**Crystals of two elements and their volume per atom and density**

Calculations with vdW-DF-cx in SIESTA 5.4.2 gave the volume per atom and density of 14 crystals of two elements. The table shows the results. The column for mean atomic mass does not come from the calculations. It is taken from the formula.

```
crystal     structure  volume per atom (Å³)  density (g/cm³)  mean atomic mass (u)
Rh2Bi    antifluorite                  19.9             11.5                 138.3
PbO         rock salt                  17.8             10.4                 111.6
YI              P-3m1                  34.2              5.2                 107.9
PdBr2            R-3m                  23.3              6.3                  88.7
V3Au            Pm-3n                  14.1             10.3                  87.4
Li2Sn5         P4/mbm                  23.8              6.1                  86.8
FeRu        CsCl type                  12.6             10.4                  78.5
GeSe2            Ibam                  29.1              4.4                  76.9
Al3Ir            R-3m                  15.3              7.4                  68.3
Al2In            Cmcm                  20.6              4.5                  56.3
SnO2         I4_1/amd                  14.2              5.9                  50.2
NiSi2        fluorite                  13.4              4.7                  38.3
GeO2           P6_422                  16.5              3.5                  34.9
TiF4           I4/mmm                  12.5              3.3                  24.8
```

The density and the mean atomic mass tend to rise together. A higher density usually goes with a higher mean atomic mass. An exception is FeRu. Its density of 10.4 g/cm³ is higher than the 5.2 g/cm³ of YI. Its mean atomic mass of 78.5 u is lower than the 107.9 u of YI. The atoms of YI are heavier than those of FeRu. They also take up more room, 34.2 Å³ per atom against 12.6 Å³. This is why YI is still the less dense crystal. Of all crystals here, Rh2Bi has the highest density, with 11.5 g/cm³. At the other end is TiF4, with 3.3 g/cm³.